Films that contain bismuth: surface energy, minimum direct gap, electron affinity and ionisation energy

This table summarizes calculated values of surface energy, minimum direct gap, electron affinity and ionisation energy for 8 films that contain bismuth. Each value comes from PBEsol, as implemented in GPAW 26.7.0 with local orbitals.

\begin{tabular}{lrrrrrr}
\hline
crystal & crystal structure & film & surface energy (J/m²) & minimum direct gap (eV) & electron affinity (eV) & ionisation energy (eV) \\
\hline
AlInBiP(11-20) & R3m & 8.6 Å & 0.509 & 0.909 & 3.77 & 4.609 \\
BiSbTe4(010) & C2/m & 4.6 Å & 0.381 & 0.467 & 3.41 & 3.804 \\
AlGaInBiSb4(100) & I-4 & 6.4 Å & 0.314 & 0.675 & 3.99 & 4.652 \\
CuBiS2(010) & Pnma & 3.9 Å & 0.414 & 0.998 & 3.88 & 4.456 \\
GaInBiAs(11-20) & R3m & 8.8 Å & 0.468 & 0.645 & 3.71 & 4.350 \\
Bi2Sb2Te5Se(010) & Cm & 4.3 Å & 0.383 & 1.197 & 3.46 & 4.654 \\
Ge2BiSbTe5(010) & Cm & 6.0 Å & 0.199 & 0.653 & 3.77 & 4.402 \\
Na3Bi(0001) & P6\_3/mmc & 4.8 Å & 0.302 & 0.219 & 2.58 & 2.794 \\
\hline
\end{tabular}

In terms of ionisation energy, the table spans from Na3Bi(0001), at 2.794 eV, up to Bi2Sb2Te5Se(010), at 4.654 eV. A larger minimum direct gap generally goes along with a higher ionisation energy in this set. Not every pair follows this pattern. Although CuBiS2(010) has a larger minimum direct gap than AlGaInBiSb4(100), 0.998 eV versus 0.675 eV, its ionisation energy of 4.456 eV is lower than that of AlGaInBiSb4(100), which is 4.652 eV.